### Point defects in crystals that contain boron, with change in volume per atom and density of states near the Fermi level

Each of the 11 point defects in crystals that contain boron in this table has its change in volume per atom and density of states near the Fermi level given, calculated with r2SCAN+SOC in the unnamed code.

```
crystal  crystal structure                      defect  change in volume (%)  DOS within 0.4 eV of the Fermi level (states/eV per atom)
VMoB4                 Pmmm   W-doped, cell of 24 atoms                   1.4                                                      0.445
ReB2              P6_3/mmc  Fe-doped, cell of 24 atoms                  -1.8                                                      0.220
NbB2                P6/mmm   V-doped, cell of 54 atoms                  -0.7                                                      0.342
Ta5B6                 Cmmm                     16.7% N                   3.3                                                      0.251
WB2               P6_3/mmc                    3.12% Ga                   2.6                                                      0.266
HfB2                P6/mmm  Zr-doped, cell of 24 atoms                   0.5                                                      0.094
Mo5B6                 Cmmm                       20% V                  -2.3                                                      0.391
YB4                 P4/mbm  Al-doped, cell of 40 atoms                   4.2                                                      0.122
ZrB2                P6/mmm   V-doped, cell of 24 atoms                  -2.7                                                      0.172
VB2                 P6/mmm  Ta-doped, cell of 24 atoms                   2.6                                                      0.378
W2B                 I4/mcm  Bi-doped, cell of 24 atoms                   2.5                                                      0.469
```

The change in volume per atom ranges from -2.7 % for V-doped ZrB2 up to 4.2 % for Al-doped YB4. In this table the change in volume per atom and the density of states near the Fermi level show no clear relation.